## Table of longitudinal speed of sound, transverse speed of sound, bulk modulus and elastic constant C11 for crystals of four elements

The longitudinal speed of sound, transverse speed of sound, bulk modulus and elastic constant C11 of 9 crystals of four elements were calculated with MACE-MPA-0. The program was MACE 0.3.16. The results are in the table.

| crystal | longitudinal speed of sound (km/s) | transverse speed of sound (km/s) | bulk modulus (GPa) | C11 (GPa) |
|---|---|---|---|---|
| Hg4Te2SeS (R3m) | 2.80 | 1.40 | 38.4 | 62.24 |
| BeAg2PbSe4 (I-4) | 3.27 | 1.41 | 48.5 | 58.33 |
| ZrTaNbRu3 (P4mm) | 4.84 | 2.09 | 194.8 | 262.21 |
| KNa2PS4 (I-42m) | 4.24 | 2.18 | 23.0 | 45.82 |
| TaNbRu3W (P4mm) | 4.74 | 2.32 | 204.6 | 339.92 |
| CrCoAsP (P3m1) | 5.28 | 2.85 | 115.0 | 142.55 |
| ZrHfWN3 (P3m1) | 5.78 | 2.88 | 267.5 | 410.59 |
| KHf2TiO6 (Fm-3m) | 6.36 | 3.45 | 159.8 | 329.47 |
| Ti2SnPbO6 (P4/mmm) | 6.55 | 3.53 | 181.4 | 292.22 |

Sort the crystals by elastic constant C11. The bulk modulus then mostly grows as well. So a higher elastic constant C11 tends to mean a higher bulk modulus. KHf2TiO6 has a higher elastic constant C11 than ZrTaNbRu3 (329.47 GPa against 262.21 GPa). Yet its bulk modulus is lower: 159.8 GPa against 194.8 GPa. The elastic constant C11 ranges from 45.82 GPa for KNa2PS4 to 410.59 GPa for ZrHfWN3.

Whether all of these crystals can be made is not shown by calculations of this kind. Some exist only on paper.